The table below lists density, mean nearest-neighbour distance and formation energy for 9 crystals that contain bromine, calculated with MACE-MPA-0+D3(BJ) in MACE. Mean atomic mass is taken from the formula and is not an output of the calculations.

```
crystal             density (g/cm³)  mean atomic mass (u)  mean nearest-neighbour distance (Å)  formation energy (eV/atom)
CsBr (zinc blende)              2.7                 106.4                                 3.49                     −1.8849
CsBr (CsCl type)                4.4                 106.4                                 3.73                     −2.0404
BaYbPBr (R3m)                   5.6                 105.3                                 3.04                     −1.7392
CsBaBr2Cl (P4/mmm)              3.3                  93.1                                 3.31                     −2.3211
ZrHfBr6Cl2 (P1)                 4.4                  82.0                                 2.50                     −1.8045
NbIBrO (C2)                     5.0                  78.9                                 2.31                     −1.6651
NaGa2AgBr8 (Amm2)               3.7                  75.8                                 2.44                     −1.1193
Nb2SeS3Br4 (Cm)                 4.8                  68.1                                 2.43                     −1.0415
BaBrClO6 (Cc)                   3.6                  38.7                                 1.72                     −1.0488
```

Crystals with a larger mean nearest-neighbour distance mostly have a higher mean atomic mass as well. The tendency does not hold for CsBaBr2Cl and BaYbPBr. With mean nearest-neighbour distance values of 3.31 Å and 3.04 Å, the mean atomic mass of CsBaBr2Cl is lower: 93.1 u against 105.3 u. Mean nearest-neighbour distance is largest for CsBr (CsCl type) (3.73 Å) and smallest for BaBrClO6 (1.72 Å).